For 10 films with (11-20) faces, we calculated the band gap, electron affinity and ionisation energy using vdW-DF-cx as implemented in VASP 6.6.1, and the results are collected here. The geometries used here come from earlier relaxations with r2SCAN.

| crystal | crystal structure | film | band gap (eV) | electron affinity (eV) | ionisation energy (eV) |
|---|---|---|---|---|---|
| AlBSbN(11-20) | P3m1 | 3.4 Å | 1.686 | 3.3 | 4.941 |
| LiBC(11-20) | P6_3/mmc | 6.9 Å | 1.126 | 3.5 | 4.582 |
| SnPb2Se3(11-20) | P-3m1 | 8.6 Å | 0.781 | 3.7 | 4.490 |
| ZnHgTeSe(11-20) | P3m1 | 4.3 Å | 1.901 | 3.8 | 5.714 |
| LiNbO3(11-20) | R3c | 10.3 Å | 3.148 | 3.9 | 7.044 |
| InBiTe2(11-20) | R-3m | 4.5 Å | 0.585 | 4.0 | 4.545 |
| Al3Ga2Sb5(11-20) | R3m | 8.7 Å | 0.703 | 4.1 | 4.829 |
| InP(11-20) | wurtzite | 10.4 Å | 1.228 | 4.1 | 5.371 |
| Cd2SeS(11-20) | P3m1 | 8.4 Å | 1.662 | 4.4 | 6.045 |
| SrBi2O6(11-20) | P-31m | 11.1 Å | 0.907 | 6.1 | 6.996 |

The ionisation energy is highest for LiNbO3(11-20) (7.044 eV) and lowest for SnPb2Se3(11-20) (4.490 eV). As a general tendency, the band gap is larger in crystals whose ionisation energy is higher. An exception appears for SrBi2O6(11-20) and AlBSbN(11-20), where SrBi2O6(11-20) has the higher ionisation energy (6.996 eV against 4.941 eV) but a smaller band gap (0.907 eV against 1.686 eV). The ionisation energy hardly separates LiNbO3(11-20) (7.044 eV) from SrBi2O6(11-20) (6.996 eV), whereas the band gap does (3.148 eV versus 0.907 eV).